We look at 10 crystals of space group Imm2 that contain sulfur. Their band gap and lattice parameter a were calculated with LDA. The code was GPAW. Measured band gaps are usually larger than those from LDA. These results say nothing about whether each crystal can be made. Some of them exist only on paper.

| crystal | band gap (eV) | a (Å) |
|---|---|---|
| Ag2Bi2Se3S | 0.00 | 5.618 |
| Li2Bi2Se3S | 0.39 | 5.605 |
| Sc2GeTe3S | 0.00 | 5.587 |
| Sc2GeTeS3 | 0.00 | 5.317 |
| MgHg2Te2S | 0.00 | 4.421 |
| ZnCdHgS3 | 0.57 | 3.944 |
| Zn2HgS3 | 0.94 | 3.831 |
| MgZn2S3 | 2.45 | 3.800 |
| Ga2S3 | 1.26 | 3.627 |
| Zn2BeS3 | 2.84 | 3.616 |

Crystals with a larger band gap mostly have a smaller lattice parameter a. The tendency does not hold for Li2Bi2Se3S and MgHg2Te2S. The band gap is 0.39 eV for Li2Bi2Se3S and 0.00 eV for MgHg2Te2S. The lattice parameter a is 5.605 Å for Li2Bi2Se3S and 4.421 Å for MgHg2Te2S, so larger for Li2Bi2Se3S. Consider the 4 crystals that contain zinc. On average their band gap is 1.70 eV. The remaining crystals average 0.28 eV.